Calculated work function and density of states near the Fermi level of films with (11-20) faces that contain carbon

For 9 films with (11-20) faces that contain carbon, the work function and density of states near the Fermi level listed here come from calculations with PBEsol, carried out in Quantum ESPRESSO.

| crystal | crystal structure | film | work function (eV) | DOS within 0.2 eV of the Fermi level (states/eV per atom) |
|---|---|---|---|---|
| NbSi3C4(11-20) | P3m1 | 4.7 Å | 4.6 | 0.2 |
| AlInCO(11-20) | P3m1 | 5.1 Å | 4.3 | 0.3 |
| Ge3C(11-20) | R3m | 5.4 Å | 4.7 | 0.4 |
| WSiC2(11-20) | R3m | 4.6 Å | 4.7 | 0.4 |
| ZrNb3C4(11-20) | R-3m | 4.8 Å | 3.9 | 0.6 |
| TaC(11-20) | WC type | 10.6 Å | 4.1 | 0.6 |
| Ta6Nb4C5(11-20) | – | 8 Å, Nb at the surface | 3.5 | 0.6 |
| Ta2Nb3VC3(11-20) | – | 9 Å, V at the surface | 3.6 | 0.6 |
| ZrTi2C(11-20) | P6_3/mmc | 7.6 Å | 3.3 | 1.0 |

A mean work function of 3.7 eV for the 3 crystals that contain tantalum stands against 4.2 eV for all the others. There is a general trend linking the two properties. Crystals whose density of states near the Fermi level is higher mostly have a work function that is smaller. Not every crystal follows suit. Although Ge3C(11-20) exceeds NbSi3C4(11-20) in density of states near the Fermi level, with 0.4 states/eV per atom against 0.2 states/eV per atom, its work function of 4.7 eV is larger than that of NbSi3C4(11-20), which is 4.6 eV.